Using GPAW 26.7.0 at the PBE level, we obtained the formation energy and density of states near the Fermi level of 11 crystals of space group R32, as listed below. From the formula alone, the mean atomic mass is fixed, so it is not a computed result.

| crystal | mean atomic mass (u) | formation energy (eV/atom) | DOS within 0.2 eV of the Fermi level (states/eV per atom) |
|---|---|---|---|
| SrSc2NbO6 | 36.64 | −2.879 | 0.5 |
| SrNbAl2O6 | 33.05 | −2.573 | 0.5 |
| Sc2NbPbO6 | 48.60 | −2.469 | 0.5 |
| VCr2N3 | 32.83 | −0.702 | 0.7 |
| VMo2N3 | 47.48 | −0.617 | 0.5 |
| VW2N3 | 76.77 | −0.519 | 0.6 |
| Ba3SiGe2Sn3 | 104.61 | −0.441 | 0.5 |
| Mg5Au | 53.08 | −0.209 | 0.3 |
| Mo3PC2 | 57.14 | −0.151 | 0.3 |
| Au5Sb | 184.44 | 0.027 | 0.3 |
| Zn5Sb | 74.78 | 0.095 | 0.3 |

Of all entries, Zn5Sb has the highest formation energy (0.095 eV/atom) and SrSc2NbO6 the lowest (−2.879 eV/atom). There is a clear tendency for the formation energy to be higher in crystals whose mean atomic mass is higher. One departure from this trend involves SrSc2NbO6 and VCr2N3: although the mean atomic mass of SrSc2NbO6 is higher (36.64 u versus 32.83 u), its formation energy, −2.879 eV/atom, is lower than that of VCr2N3, −0.702 eV/atom. Likewise, VW2N3 shows a higher mean atomic mass than Mg5Au (76.77 u and 53.08 u, respectively) but a formation energy that is lower (−0.519 eV/atom against −0.209 eV/atom).